For 6 point defects in crystals that contain sulfur, the maximum atomic spin moment, defect formation energy and maximum gap near the Fermi level have been calculated with r2SCAN, using VASP 6.6.1. The results are collected in the table below.

```json
[
  {"crystal": "MnS", "crystal structure": "I-4m2", "defect": "S interstitial, cell of 33 atoms", "max. spin moment of an atom (μB)": 4.33, "defect formation energy (eV)": 4.58, "max. gap near the Fermi level (eV)": 0.736},
  {"crystal": "NaCrS2", "crystal structure": "R-3m", "defect": "S vacancy, cell of 27 atoms", "max. spin moment of an atom (μB)": 3.10, "defect formation energy (eV)": 3.74, "max. gap near the Fermi level (eV)": 0.647},
  {"crystal": "BiSI", "crystal structure": "Pnma", "defect": "Bi vacancy, cell of 23 atoms", "max. spin moment of an atom (μB)": 0.18, "defect formation energy (eV)": 3.15, "max. gap near the Fermi level (eV)": 0.694},
  {"crystal": "Au2SnS3", "crystal structure": "Cc", "defect": "S-on-Au antisite (site 1 of 2), cell of 36 atoms", "max. spin moment of an atom (μB)": 0.19, "defect formation energy (eV)": 1.55, "max. gap near the Fermi level (eV)": 0.658},
  {"crystal": "NaHS", "crystal structure": "P2_1/m", "defect": "H vacancy, cell of 35 atoms", "max. spin moment of an atom (μB)": 0.49, "defect formation energy (eV)": 1.52, "max. gap near the Fermi level (eV)": 3.168},
  {"crystal": "NaLi3S2", "crystal structure": "Fd-3m", "defect": "F interstitial, cell of 25 atoms", "max. spin moment of an atom (μB)": 0.12, "defect formation energy (eV)": -1.86, "max. gap near the Fermi level (eV)": 3.657}
]
```

The highest defect formation energy in the table belongs to the S interstitial in MnS (4.58 eV), the lowest to the F interstitial in NaLi3S2 (-1.86 eV). In general, the higher the defect formation energy, the larger the maximum atomic spin moment, with some exceptions. One departure from the trend concerns the Bi vacancy in BiSI and the H vacancy in NaHS. With a defect formation energy of 3.15 eV, the Bi vacancy in BiSI lies above the H vacancy in NaHS at 1.52 eV, but its maximum atomic spin moment, 0.18 μB, is smaller than that of the H vacancy in NaHS, 0.49 μB. Taking separately the 3 crystals that contain sodium, one obtains a mean defect formation energy of 1.13 eV. The other crystals give a mean of 3.09 eV.